Consider the 10 crystals that contain antimony in the table below, whose net spin moments per atom have been obtained from PW91 calculations run in GPAW. Before these calculations, the structures were relaxed with PBE, a different method. Only the mean atomic mass does not stem from the calculations, since the formula already determines it.

| crystal | mean atomic mass (u) | net moment per atom (μB) |
|---|---|---|
| Mn2BiSb (P-6m2) | 110.2 | 1.70 |
| MnSb (NiAs type) | 88.3 | 1.59 |
| CrSb (P6_3/mmc) | 86.9 | 1.53 |
| CrSb (NiAs type) | 86.9 | 1.40 |
| Mn4Sb3As (P-6m2) | 82.5 | 1.56 |
| Mn2SbAs (P-6m2) | 76.6 | 1.47 |
| MnCo2Sb (Heusler) | 73.6 | 1.50 |
| Mn4SbAs3 (P-6m2) | 70.8 | 1.45 |
| Fe4SbP (P4mm) | 62.7 | 0.00 |
| Fe2BiSbO6 (Cm) | 53.8 | 0.99 |

As a rule, though not without exceptions, a larger net spin moment per atom goes together with a higher mean atomic mass in this table. MnCo2Sb and CrSb (NiAs type) go against this tendency. MnCo2Sb has the larger net spin moment per atom (1.50 μB against 1.40 μB), yet its mean atomic mass is lower: 73.6 u against 86.9 u. The net spin moment per atom ranges from 0.00 μB for Fe4SbP up to 1.70 μB for Mn2BiSb.